Below are the distance to the site's neighbours, maximum atomic spin moment and density of states near the Fermi level of 15 palladium-doped crystals. They were calculated with PBEsol. The program was the unnamed code.

```
crystal,crystal structure,defect,mean distance to neighbours (Å),max. spin moment of an atom (μB),DOS within 0.4 eV of the Fermi level (states/eV per atom)
Al2Ni3,P4/mmm,"Pd-doped, cell of 40 atoms",2.651,0.13,0.65
Co3W,P6_3/mmc,"Pd-doped, cell of 24 atoms",2.564,0.34,0.82
LaNi5,P6/mmm,"Pd-doped, cell of 36 atoms",2.539,0.35,1.07
VPt3,I4/mmm,"Pd-doped, cell of 32 atoms",2.728,0.57,0.93
Ni3Pt,Cu3Au type,"Pd-doped, cell of 32 atoms",2.597,0.72,1.52
CaNi4O8,R-3m,"Pd-doped, cell of 26 atoms",1.978,1.38,0.50
Co,hcp,"Pd-doped, cell of 36 atoms",2.503,1.70,0.95
Co5Ni4,I4/mmm,"Pd-doped, cell of 27 atoms",2.507,1.71,1.09
Mn2Fe2Co,I4mm,"Pd-doped, cell of 25 atoms",2.525,2.41,1.20
FeCo4Ni4,I4/mmm,"Pd-doped, cell of 27 atoms",2.509,2.64,1.09
Fe3Ni13,P-6m2,"Pd-doped, cell of 48 atoms",2.520,2.85,1.03
MnNi3,Cu3Au type,"Pd-doped, cell of 32 atoms",2.535,3.11,1.14
MnFeNi6,Fm-3m,"Pd-doped, cell of 32 atoms",2.532,3.12,0.86
MnNi,CsCl type,"Pd-doped, cell of 32 atoms",2.555,3.45,0.79
MnPt3,Cu3Au type,"Pd-doped, cell of 32 atoms",2.736,3.78,0.88
```

Knowing the maximum atomic spin moment of a crystal here says little about its distance to the site's neighbours.